Mean nearest-neighbour distance and surface energy in a set of films with (100) faces

This table reports calculated mean nearest-neighbour distance and surface energy for 10 films with (100) faces. The calculations were made with PET-OMat-S in UPET.

| crystal | crystal structure | film | mean nearest-neighbour distance (Å) | surface energy (J/m²) |
|---|---|---|---|---|
| SnPb4Se5(100) | I4/mmm | 4.3 Å | 2.847 | 0.2 |
| SiC(100) | Ama2 | 8.6 Å | 1.726 | 0.2 |
| ZrHfTi2O8(100) | I-4m2 | 10.2 Å | 1.868 | 0.7 |
| CeAuSb2(100) | P4/nmm | 8.8 Å | 2.945 | 0.7 |
| AlCu(100) | C2/m | 12.9 Å | 2.575 | 0.7 |
| CaIn(100) | I4/mmm | 7.3 Å | 3.181 | 0.8 |
| ZrGa3(100) | I4/mmm | 8.0 Å | 2.729 | 1.2 |
| ZrCuSi2(100) | P4/nmm | 7.3 Å | 2.477 | 1.8 |
| MnGaNi2(100) | I4/mmm | 7.5 Å | 2.469 | 1.8 |
| CoNi6(100) | C2/m | 9.9 Å | 2.431 | 2.3 |

Across this set, the mean nearest-neighbour distance gives no reliable indication of the surface energy.